## Crystals that contain sulfur, with band gap, effective electron mass and effective hole mass

This table holds calculated band gap, effective electron mass and effective hole mass for 8 crystals that contain sulfur. The method is PBE+D3(BJ), and the program is SIESTA. All structures were first relaxed with PBE. The calculations here then started from them. Mean atomic mass is given for reference. It is determined by the formula, not computed.

```
crystal,structure,band gap (eV),electron mass (mₑ),mean atomic mass (u),hole mass (mₑ)
Zn2Cd2TeS3,Pmm2,0.5,0.112,72,0.5
Mg2Zn2TeS3,Pmm2,1.2,0.189,50,0.6
ZnCdSeS,P3m1,0.8,0.109,72,0.3
MgZn2Cd3S6,P3m1,1.5,0.171,57,0.5
Zn5SeS4,R3m,1.7,0.158,53,0.4
La3AgSiS7,P6_3,1.9,1.013,65,1.2
Mg3Cd3SeS5,P3m1,1.8,0.207,54,0.6
Cd7Te2Se2S3,Imm2,0.4,0.073,93,0.2
```

- The effective electron mass ranges from 0.073 mₑ for Cd7Te2Se2S3 up to 1.013 mₑ for La3AgSiS7.
- Crystals with a larger effective hole mass mostly have a larger effective electron mass too.
- Zn5SeS4 and Zn2Cd2TeS3 are one counterexample. The effective hole mass of Zn2Cd2TeS3 (0.5 mₑ) is larger than that of Zn5SeS4 (0.4 mₑ), but the effective electron mass of Zn2Cd2TeS3 (0.112 mₑ) is smaller than that of Zn5SeS4 (0.158 mₑ).
- Mean effective electron mass: 0.134 mₑ for the 5 crystals that contain cadmium, 0.453 mₑ for all others.